Listed below are 16 films that contain cadmium with their surface energy, band gap, mean nearest-neighbour distance and ionisation energy, as computed with PBE in VASP 6.6.1.

| crystal | crystal structure | film | surface energy (J/m²) | band gap (eV) | mean nearest-neighbour distance (Å) | ionisation energy (eV) |
|---|---|---|---|---|---|---|
| CdHg4Te5(100) | I-4m2 | 9.4 Å | 0.1 | 0.7 | 2.814 | 5.027 |
| Zn3Cd2TeS4(11-20) | R3m | 4.1 Å | 0.1 | 2.5 | 2.349 | 5.964 |
| CdPbTe2(11-20) | R-3m | 9.0 Å | 0.1 | 0.8 | 2.885 | 4.813 |
| ZnCdSeS(11-20) | R3m | 4.1 Å | 0.2 | 2.3 | 2.372 | 5.977 |
| Zn4CdTe2S3(11-20) | R3m | 8.3 Å | 0.2 | 1.7 | 2.391 | 5.533 |
| CdTe(10-10) | wurtzite | 12.1 Å | 0.2 | 1.2 | 2.816 | 5.308 |
| ZnCdHgSe3(11-20) | P3m1 | 6.4 Å | 0.2 | 1.2 | 2.542 | 5.577 |
| ZnCd2Te2S(010) | Cm | 8.8 Å | 0.2 | 1.6 | 2.510 | 5.533 |
| MgZnCd2Te4(010) | Cm | 11.5 Å | 0.2 | 1.6 | 2.736 | 5.378 |
| CdSe(110) | zinc blende | 8.8 Å | 0.3 | 1.3 | 2.631 | 5.733 |
| ZnCdHgS3(010) | Cm | 8.1 Å | 0.3 | 1.4 | 2.384 | 5.908 |
| Cd5Se4S(11-20) | R3m | 6.5 Å | 0.3 | 1.5 | 2.599 | 5.702 |
| Cd2SeS(100) | Pmn2_1 | 6.4 Å | 0.3 | 1.6 | 2.546 | 5.780 |
| Cd5Se2S3(11-20) | R3m | 6.4 Å | 0.3 | 1.6 | 2.539 | 5.798 |
| CdS(110) | zinc blende | 16.8 Å | 0.3 | 1.4 | 2.534 | 5.996 |
| MgCdS2(11-20) | P3m1 | 8.2 Å | 0.4 | 2.5 | 2.438 | 6.333 |

The mean nearest-neighbour distance ranges from 2.349 Å for Zn3Cd2TeS4(11-20) to 2.885 Å for CdPbTe2(11-20). A larger band gap tends to accompany a smaller mean nearest-neighbour distance, though not in every case. MgZnCd2Te4(010) and ZnCdHgSe3(11-20) are one exception. MgZnCd2Te4(010) has the larger band gap of the two, 1.6 eV compared with 1.2 eV, while its mean nearest-neighbour distance, 2.736 Å, is larger than that of ZnCdHgSe3(11-20), 2.542 Å.